The table below lists the maximum shift of a host atom, outward shift of the neighbours and density of states near the Fermi level of 8 nitrogen vacancies, all calculated with r2SCAN in the unnamed plane-wave code.

```json
[
  {"crystal": "Ta4Nb4CN3", "crystal structure": "P3m1", "defect": "N vacancy (site 2 of 3), cell of 47 atoms", "max. shift of a host atom (Å)": 0.03, "mean outward shift of neighbours (Å)": 0.01, "DOS within 0.4 eV of the Fermi level (states/eV per atom)": 0.5},
  {"crystal": "Zr3InN2", "crystal structure": "P6_3/mmc", "defect": "N vacancy, cell of 35 atoms", "max. shift of a host atom (Å)": 0.08, "mean outward shift of neighbours (Å)": 0.07, "DOS within 0.4 eV of the Fermi level (states/eV per atom)": 0.5},
  {"crystal": "Ta2Nb3N5", "crystal structure": "P-6m2", "defect": "N vacancy (site 3 of 3), cell of 39 atoms", "max. shift of a host atom (Å)": 0.03, "mean outward shift of neighbours (Å)": 0.01, "DOS within 0.4 eV of the Fermi level (states/eV per atom)": 0.2},
  {"crystal": "PaN", "crystal structure": "rock salt", "defect": "N vacancy, cell of 31 atoms", "max. shift of a host atom (Å)": 0.01, "mean outward shift of neighbours (Å)": 0.01, "DOS within 0.4 eV of the Fermi level (states/eV per atom)": 0.8},
  {"crystal": "VW2N3", "crystal structure": "Amm2", "defect": "N vacancy (next to 4 V and 2 W), cell of 29 atoms", "max. shift of a host atom (Å)": 0.05, "mean outward shift of neighbours (Å)": 0.02, "DOS within 0.4 eV of the Fermi level (states/eV per atom)": 0.4},
  {"crystal": "ZrN", "crystal structure": "rock salt", "defect": "N vacancy, cell of 31 atoms", "max. shift of a host atom (Å)": 0.02, "mean outward shift of neighbours (Å)": 0.02, "DOS within 0.4 eV of the Fermi level (states/eV per atom)": 0.3},
  {"crystal": "ZrTiN2", "crystal structure": "P4/mmm", "defect": "N vacancy (next to 2 Ti and 4 Zr), cell of 31 atoms", "max. shift of a host atom (Å)": 0.09, "mean outward shift of neighbours (Å)": 0.04, "DOS within 0.4 eV of the Fermi level (states/eV per atom)": 0.4},
  {"crystal": "Ti3Nb2CN4", "crystal structure": "Cm", "defect": "N vacancy (site 4 of 4), cell of 29 atoms", "max. shift of a host atom (Å)": 0.12, "mean outward shift of neighbours (Å)": 0.08, "DOS within 0.4 eV of the Fermi level (states/eV per atom)": 0.4}
]
```

As a rule, a larger maximum shift of a host atom goes along with a larger outward shift of the neighbours in this table, though it doesn't hold for every pair. The N vacancy in Ta4Nb4CN3 and the N vacancy in ZrN go against it. The maximum shift of a host atom of the N vacancy in Ta4Nb4CN3 is larger than that of the N vacancy in ZrN (0.03 Å and 0.02 Å), but the outward shift of the neighbours of the N vacancy in Ta4Nb4CN3 is smaller: 0.01 Å compared with 0.02 Å.